Values of maximum shift of a host atom, defect formation energy and outward shift of the neighbours for point defects in crystals that contain tin

Here we look at 11 point defects in crystals that contain tin. For each one the table gives maximum shift of a host atom, defect formation energy and outward shift of the neighbours, calculated with SevenNet-0+D3(BJ) using SevenNet.

```
crystal      crystal structure                                                                      defect  max. shift of a host atom (Å)  defect formation energy (eV)  mean outward shift of neighbours (Å)
Cd2SnO4                   Pbam                                   O vacancy (1-fold site), cell of 27 atoms                           0.05                         3.692                                 -0.03
Si2GeSn3N8                  C2                           Si-on-Sn antisite (site 2 of 2), cell of 28 atoms                           0.37                        -3.121                                 -0.27
SiSn7                    P-43m                                         Sn-on-Si antisite, cell of 32 atoms                           0.21                         0.044                                  0.21
Sn2Se3S                   P3m1                            S-on-Se antisite (site 1 of 3), cell of 24 atoms                           0.05                        -0.203                                 -0.01
Si3SnO8                   Immm                                  Si vacancy (site 1 of 2), cell of 47 atoms                           0.24                        13.216                                  0.16
SnS2                 CdI2 type  Sn-on-S antisite, +1% biaxial strain in the (0001) plane, cell of 27 atoms                           0.14                        -0.126                                  0.07
Si7Ge8Sn                 F-43m                           Ge-on-Si antisite (site 1 of 2), cell of 32 atoms                           0.04                        -0.018                                  0.03
Zr2Sn2Se3S5                 Cm                  Se-on-Sn antisite (next to 4 S and 2 Se), cell of 24 atoms                           0.07                         2.054                                 -0.06
SnSiO4                      P2                                   O vacancy (site 4 of 6), cell of 35 atoms                           1.72                         2.835                                 -0.18
SnSe2                CdI2 type                                         Se-on-Sn antisite, cell of 27 atoms                           0.05                         2.438                                 -0.02
Pt2SnS6                  P-3m1                                          S-on-Sn antisite, cell of 36 atoms                           0.06                         2.803                                 -0.05
```

The outward shift of the neighbours and the maximum shift of a host atom show no clear relation in this table. The largest outward shift of the neighbours in this set belongs to the Sn-on-Si antisite in SiSn7, and the smallest outward shift of the neighbours belongs to the Si-on-Sn antisite in Si2GeSn3N8. Their values are 0.21 Å and -0.27 Å.

We treat the defects as neutral. Each energy assumes that atoms are exchanged with the pure elements.